Calculated minimum direct gap and mean nearest-neighbour distance of films that contain magnesium

The minimum direct gap and mean nearest-neighbour distance below were calculated for 18 films that contain magnesium with PBEsol, using GPAW 26.7.0.

```json
[
  {"crystal": "Mg2ZnO3(10-10)", "crystal structure": "P-3m1", "film": "5.2 Å", "minimum direct gap (eV)": 1.334, "mean nearest-neighbour distance (Å)": 1.9697},
  {"crystal": "Mg2AsI(11-20)", "crystal structure": "R3m", "film": "6.6 Å", "minimum direct gap (eV)": 1.376, "mean nearest-neighbour distance (Å)": 2.5807},
  {"crystal": "Mg3Zn5Sn2O10(11-20)", "crystal structure": "–", "film": "8 Å, Sn at the surface", "minimum direct gap (eV)": 1.980, "mean nearest-neighbour distance (Å)": 2.0258},
  {"crystal": "Mg3Zn2O5(110)", "crystal structure": "–", "film": "7 Å, Zn at the surface", "minimum direct gap (eV)": 1.027, "mean nearest-neighbour distance (Å)": 2.0545},
  {"crystal": "MgZn2CdS4(11-20)", "crystal structure": "P3m1", "film": "3.9 Å", "minimum direct gap (eV)": 2.893, "mean nearest-neighbour distance (Å)": 2.2840},
  {"crystal": "KMg3Tl2Bi3(100)", "crystal structure": "–", "film": "7 Å, Tl at the surface", "minimum direct gap (eV)": 0.251, "mean nearest-neighbour distance (Å)": 3.0200},
  {"crystal": "MgZn3S4(11-20)", "crystal structure": "P3m1", "film": "5.7 Å", "minimum direct gap (eV)": 2.874, "mean nearest-neighbour distance (Å)": 2.2834},
  {"crystal": "MgS(001)", "crystal structure": "–", "film": "10 Å, Mg at the surface", "minimum direct gap (eV)": 3.160, "mean nearest-neighbour distance (Å)": 2.5418},
  {"crystal": "KMgBi(100)", "crystal structure": "–", "film": "7 Å, K at the surface", "minimum direct gap (eV)": 0.411, "mean nearest-neighbour distance (Å)": 3.1141},
  {"crystal": "MgTe(10-10)", "crystal structure": "wurtzite", "film": "4.0 Å", "minimum direct gap (eV)": 2.877, "mean nearest-neighbour distance (Å)": 2.7196},
  {"crystal": "Mg2Si(111)", "crystal structure": "–", "film": "15 Å, Mg at the surface", "minimum direct gap (eV)": 1.163, "mean nearest-neighbour distance (Å)": 2.7103},
  {"crystal": "MgS2(11-20)", "crystal structure": "R-3m", "film": "5.9 Å", "minimum direct gap (eV)": 1.351, "mean nearest-neighbour distance (Å)": 2.2292},
  {"crystal": "MgZnO2(110)", "crystal structure": "–", "film": "8 Å, Zn at the surface", "minimum direct gap (eV)": 2.668, "mean nearest-neighbour distance (Å)": 2.1088},
  {"crystal": "MgCdTe2(11-20)", "crystal structure": "R3m", "film": "9.2 Å", "minimum direct gap (eV)": 1.918, "mean nearest-neighbour distance (Å)": 2.7490},
  {"crystal": "MgZnTe2(11-20)", "crystal structure": "R3m", "film": "8.8 Å", "minimum direct gap (eV)": 2.092, "mean nearest-neighbour distance (Å)": 2.6328},
  {"crystal": "MgZnGe3O8(100)", "crystal structure": "–", "film": "10 Å, Zn at the surface", "minimum direct gap (eV)": 3.108, "mean nearest-neighbour distance (Å)": 1.8862},
  {"crystal": "MgCdTeS(11-20)", "crystal structure": "R3m", "film": "4.3 Å", "minimum direct gap (eV)": 2.541, "mean nearest-neighbour distance (Å)": 2.4842},
  {"crystal": "MgSn2O5(001)", "crystal structure": "Cmcm", "film": "10.2 Å", "minimum direct gap (eV)": 1.118, "mean nearest-neighbour distance (Å)": 1.9851}
]
```

Sorting by minimum direct gap leaves the mean nearest-neighbour distance without a clear pattern. The mean nearest-neighbour distance is largest for KMgBi(100), at 3.1141 Å, and smallest for MgZnGe3O8(100), at 1.8862 Å. The minimum direct gap of MgS(001) (3.160 eV) is close to that of MgZnGe3O8(100) (3.108 eV). Their mean nearest-neighbour distances, 2.5418 Å and 1.8862 Å, are not.